## Films with (110) faces: net spin moment per atom and density of states near the Fermi level

For 15 films with (110) faces, net spin moment per atom and density of states near the Fermi level were calculated with RPBE, using SIESTA 5.4.2. The results are tabulated below. Structures were relaxed beforehand with PBEsol.

```
crystal	crystal structure	film	net moment per atom (μB)	DOS within 0.2 eV of the Fermi level (states/eV per atom)
MnInNi2(110)	Heusler	8.4 Å	1.111	0.66
GaFeCo2(110)	–	8 Å, Ga at the surface	1.307	0.54
MnNi2Sn(110)	Heusler	8.4 Å	1.085	0.61
AlFe2Co(110)	–	8 Å, Co at the surface	1.456	1.30
Mn2CdSi(110)	P4/mmm	7.7 Å	1.329	0.73
AlFe(110)	–	8 Å, Al at the surface	0.727	0.88
FeNiB2(110)	Amm2	6.2 Å	0.149	0.49
FeRh(110)	CsCl type	12.6 Å	2.119	0.82
FeNi(110)	P4/mmm	8.8 Å	1.708	0.82
Co4Rh(110)	I4/m	11.9 Å	1.576	1.20
Ni(110)	fcc	18.4 Å	0.655	1.67
FeCo(110)	–	8 Å, Fe at the surface	2.244	0.60
AlFe2Rh(110)	–	8 Å, Rh at the surface	1.467	0.98
CoMoSi(110)	half-Heusler	5.8 Å	0.001	0.59
TiAlFe2(110)	–	8 Å, Ti at the surface	0.336	1.08
```

The largest net spin moment per atom in the table belongs to FeCo(110) (2.244 μB), the smallest to CoMoSi(110) (0.001 μB). Net spin moment per atom and density of states near the Fermi level show no clear relation in this table. The 3 crystals that contain rhodium have a mean net spin moment per atom of 1.721 μB. The others average 1.009 μB.